This exercise uses 16 crystals that contain phosphorus. Their refractive index at 589 nm and median optical transition energy come from calculations with r2SCAN in VASP.

```
crystal             refractive index at 589 nm  median optical transition energy (eV)
MgPbP2 (I-42d)                           3.172                                    3.2
Mg2AsP7 (P1)                             3.596                                    4.7
B2AsP (P-4m2)                            3.201                                    6.2
MgGeP2 (I-42d)                           3.495                                    4.7
Al3B3SbP2N3 (P31m)                       3.077                                    5.8
CdSnP2 (P-4m2)                           3.339                                    3.9
Sc2In2P3F3 (C2)                          3.518                                    3.7
CdSiP2 (P-4m2)                           3.438                                    4.6
MgBeGe2P4 (I-4)                          3.658                                    4.8
CuSiPS (R3m)                             3.462                                    4.8
BaSrP2O6 (Cm)                            1.018                                    1.9
Ge2PN3 (P2_1)                            3.768                                    4.9
Si2PN3 (P2_1)                            2.825                                    6.8
Ca2Cu2AsP (P-6m2)                        5.054                                    3.0
MgAs3P (Pc)                              3.925                                    4.1
Mg2PN3 (Cmc2_1)                          2.027                                    9.9
```

Ca2Cu2AsP has the highest refractive index at 589 nm in the table, 5.054. The lowest refractive index at 589 nm belongs to BaSrP2O6, with 1.018. The median optical transition energy and the refractive index at 589 nm show no clear relation in this table.